The table lists the formation energy and density of 13 crystals that contain niobium, calculated with revPBE in VASP 6.6.1. The calculations say nothing about whether each of these crystals can be made. Several exist only on paper.

| crystal | structure | formation energy (eV/atom) | density (g/cm³) |
|---|---|---|---|
| Ta2NbN3 | P-6 | −1.036 | 11.78 |
| NbGe2 | P6_222 | −0.319 | 7.91 |
| NbGe2 | I4/mmm | −0.246 | 7.87 |
| MgNb2Pb3O9 | P-3m1 | −1.971 | 7.80 |
| Nb2SiC | R-3m | −0.401 | 6.44 |
| TiNbAl4Ru2 | P-4m2 | −0.439 | 6.13 |
| Ba3MgNb2O9 | P-3m1 | −2.768 | 5.90 |
| TiNbAl4CuRu | P-4m2 | −0.303 | 5.54 |
| TiNbAl4CuRu | Pmm2 | −0.306 | 5.54 |
| Sr3MgNb2O9 | P-3m1 | −2.793 | 5.09 |
| TiNbAl4Cu2 | P-4m2 | −0.200 | 5.03 |
| BaNbSbO6 | P312 | −2.234 | 4.95 |
| Sr3LiNbO6 | R-3c | −2.637 | 4.68 |

TiNbAl4Cu2 shows the highest formation energy, −0.200 eV/atom. At the other end, Sr3MgNb2O9 has the lowest formation energy, −2.793 eV/atom. The formation energy does not follow the density in any clear way here. The 5 crystals that contain oxygen have a mean formation energy of −2.481 eV/atom, compared with −0.406 eV/atom for the others.